### Computed values of band gaps: crystals of four elements

Listed below are 9 crystals of four elements with their band gaps, as obtained from PW91 calculations in GPAW. The calculations used structures previously relaxed with PBEsol. The mean atomic mass is not a calculated result. It follows from the chemical formula.

```
crystal      structure  mean atomic mass (u)  band gap (eV)
Zr2SiGeO8         P3m1                    34          3.695
HfSi2SnO8        I-4m2                    40          2.965
SiGe2SnO8         Imm2                    35          1.563
TaNb2SbO10        P4mm                    46          1.117
Ga2Tl2Te3Se       Fmm2                   126          0.243
Ni3PdSi3Ge          Pm                    55          0.000
AlGaSbAs           R3m                    73          0.000
BaMnSbF         P4/nmm                    83          0.000
GaIn2As2N         P3m1                    77          0.000
```

The 4 crystals that contain oxygen have a mean band gap of 2.335 eV, the remaining ones a mean of 0.049 eV. A larger band gap mostly goes with a lower mean atomic mass in this set. The tendency does not hold in every case. Compare Ga2Tl2Te3Se and Ni3PdSi3Ge: the former has the larger band gap (0.243 eV against 0.000 eV), but its mean atomic mass is higher (126 u against 55 u).